Electron affinity and band gap for a set of films with (100) faces

I ran r2SCAN calculations in VASP 6.6.1 for 12 films with (100) faces, and the table below gives the electron affinity and band gap that came out of them. The crystal structures themselves had been relaxed beforehand with PBEsol.

```
crystal,crystal structure,film,electron affinity (eV),band gap (eV)
IrSbTe(100),Pca2_1,6.4 Å,4.44,0.55
Al4GaAs5(100),I-4,9.0 Å,4.38,0.70
TeSe5(100),C2,10.5 Å,4.96,0.98
Zn3Hg3Se4S2(100),–,"11 Å, S at the surface",4.58,1.31
Al3As2P(100),I-4m2,7.9 Å,4.28,1.46
Al5As3P2(100),Imm2,7.9 Å,4.24,1.58
SiGe(100),I-4m2,"5.9 Å, H-capped",3.21,1.64
Cd5SeS4(100),Imm2,6.2 Å,3.91,2.13
AlGa4P5(100),I-4m2,3.9 Å,3.71,2.20
ZrO2(100),P4_2/nmc,10.8 Å,2.05,3.99
ZrHfO4(100),Pmmn,3.6 Å,2.23,4.15
BaIF(100),P4/nmm,11.5 Å,1.03,4.34
```

The electron affinity and the band gap broadly run against each other here, so that a larger electron affinity usually comes with a smaller band gap. TeSe5(100) and IrSbTe(100) go against the trend. With an electron affinity of 4.96 eV, TeSe5(100) lies above IrSbTe(100) at 4.44 eV, while its band gap is larger, at 0.98 eV against 0.55 eV.